This table holds calculated work function and surface energy for 10 films with (110) faces that contain ruthenium. The method is PBEsol, the unnamed program.

```
crystal,crystal structure,film,work function (eV),surface energy (J/m²)
LiIn2Ru(110),Heusler,11.4 Å,4.3,1.092
ScTaRu2(110),Heusler,11.1 Å,4.3,2.607
Ru2Mo(110),C2/m,5.2 Å,4.4,3.373
Ta2CoRu(110),P4/mmm,8.5 Å,4.5,2.415
Al5Cu3Ru2(110),C2/m,7.9 Å,4.5,1.917
Al3NiRu(110),I4mm,4.3 Å,4.7,1.847
VRu(110),CsCl type,4.2 Å,4.7,2.566
Ta2RuW(110),P4/mmm,9.0 Å,4.8,3.066
Al2CoRu(110),P4/mmm,10.3 Å,4.9,2.473
RuSi(110),CsCl type,4.1 Å,4.9,2.124
```

Sorting by surface energy leaves the work function without any clear pattern.